# Table of calculated longitudinal speed of sound, Poisson's ratio and elastic constant C33: crystals that contain indium

This memo collects calculated longitudinal speed of sound, Poisson's ratio and elastic constant C33 for 16 crystals that contain indium. The calculations were run with MACE-MPA-0 in MACE 0.3.16.

```
crystal     structure  longitudinal speed of sound (km/s)  Poisson's ratio  C33 (GPa)
AlIn3N4          R-3m                                6.55             0.28      369.0
Sc4InN5          R-3m                                8.30             0.22      337.3
YSc2InN4        I-4m2                                7.79             0.22      305.4
ScIn2Cu3O6      P-3m1                                5.41             0.37      292.5
Zn4AlInO7    P6_3/mmc                                6.20             0.34      244.2
In2O3            R-3c                                5.80             0.32      197.5
InNi2AuSb        P3m1                                3.88             0.34      191.1
InB5Sb4P2        P3m1                                5.58             0.33      190.5
In6P5N           P31m                                4.71             0.33      121.9
AlIn4As3P2        R3m                                4.50             0.32      113.6
In8As4P3N         R3m                                4.19             0.33      105.4
In2CS            P3m1                                3.49             0.31       75.6
GaIn4As4P       I-4m2                                4.15             0.32       75.4
MgIn2SbP       P6_3mc                                3.56             0.35       73.0
BaIn2SbP       P6_3mc                                3.47             0.28       56.5
AgInTe2         P-4m2                                2.95             0.37       46.3
```

The longitudinal speed of sound ranges from 2.95 km/s for AgInTe2 to 8.30 km/s for Sc4InN5. In most cases, a higher longitudinal speed of sound goes together with a higher elastic constant C33. One exception: AlIn4As3P2 has a higher longitudinal speed of sound than InNi2AuSb (4.50 km/s against 3.88 km/s), while the elastic constant C33 of AlIn4As3P2 is lower (113.6 GPa against 191.1 GPa). In the comparison of In2O3 with ScIn2Cu3O6, the tendency is broken as well. The longitudinal speed of sound is 5.80 km/s for In2O3 and 5.41 km/s for ScIn2Cu3O6, so In2O3 has the higher longitudinal speed of sound. The elastic constant C33 of In2O3 is still lower, with 197.5 GPa against 292.5 GPa.